### Crystals that contain silicon: shear modulus, mean nearest-neighbour distance and Debye temperature

Calculations with vdW-DF-cx in SIESTA 5.4.2 gave shear modulus, mean nearest-neighbour distance and Debye temperature for 11 crystals that contain silicon, as tabulated below.

| crystal | structure | shear modulus (GPa) | mean nearest-neighbour distance (Å) | elastic Debye temperature (K) |
|---|---|---|---|---|
| SiC | zinc blende | 186.6 | 1.901 | 1149.33 |
| SiC | P6_3mc | 188.0 | 1.899 | 1152.89 |
| HfSiC2 | P-4m2 | 41.0 | 2.002 | 338.26 |
| HfPtSi | half-Heusler | 70.3 | 2.626 | 305.59 |
| BaAlSiH | P3m1 | 40.8 | 2.156 | 387.76 |
| SiC | wurtzite | 187.3 | 1.897 | 1150.96 |
| Si3Ge | P-4m2 | 56.8 | 2.392 | 512.12 |
| In2CdSiAs4 | I-42m | 26.3 | 2.496 | 249.74 |
| Si3Sn | P-4m2 | 44.2 | 2.456 | 406.01 |
| SiSnC2 | P-4m2 | 118.1 | 2.000 | 652.74 |
| CaSiF6 | Fm-3m | 25.7 | 1.787 | 434.93 |

The table shows a tendency for shear modulus to be higher where Debye temperature is higher. The tendency does not hold for CaSiF6 and HfPtSi. With Debye temperature values of 434.93 K and 305.59 K, the shear modulus of CaSiF6 is lower: 25.7 GPa against 70.3 GPa. Averaged over the 5 crystals that contain carbon, Debye temperature is 888.84 K. Over the other crystals it is 382.69 K. SiC (P6_3mc) has the highest Debye temperature, 1152.89 K, and In2CdSiAs4 the lowest, 249.74 K.